### Crystals that contain antimony: Fermi velocities

For this exercise we computed the Fermi velocities of 9 crystals that contain antimony with PBE, using Quantum ESPRESSO, and collected the results in the following table. Before these calculations, all structures were relaxed with a different method, PBEsol. The column with the mean atomic mass is derived from the formula and does not come from the calculations.

| crystal | structure | mean atomic mass (u) | mean Fermi velocity (×10⁵ m/s) |
|---|---|---|---|
| B2SbN | R3m | 39 | 4.651 |
| AlSbPN | R3m | 48 | 12.585 |
| GaBSbP | Pmm2 | 58 | 8.002 |
| InBSbAs | Pmm2 | 81 | 6.390 |
| CdGeSbP | R3m | 84 | 3.913 |
| CrSb | NiAs type | 87 | 4.642 |
| InBSb2 | P3m1 | 92 | 4.758 |
| NaSbTe2 | P4/mmm | 100 | 3.473 |
| HfCoSb | half-Heusler | 120 | 1.475 |

The Fermi velocity is highest for AlSbPN, at 12.585 ×10⁵ m/s, and lowest for HfCoSb, at 1.475 ×10⁵ m/s. There is a general tendency in the table for the Fermi velocity to decrease as the mean atomic mass increases. Not every pair follows the trend. Compare GaBSbP and B2SbN: the mean atomic mass is 58 u for GaBSbP and 39 u for B2SbN, while the Fermi velocity is 8.002 ×10⁵ m/s and 4.651 ×10⁵ m/s, so here the Fermi velocity is higher for the crystal whose mean atomic mass is higher. For the 3 crystals in the table that contain phosphorus, the Fermi velocity averages 8.167 ×10⁵ m/s. The other crystals have a mean Fermi velocity of 4.231 ×10⁵ m/s.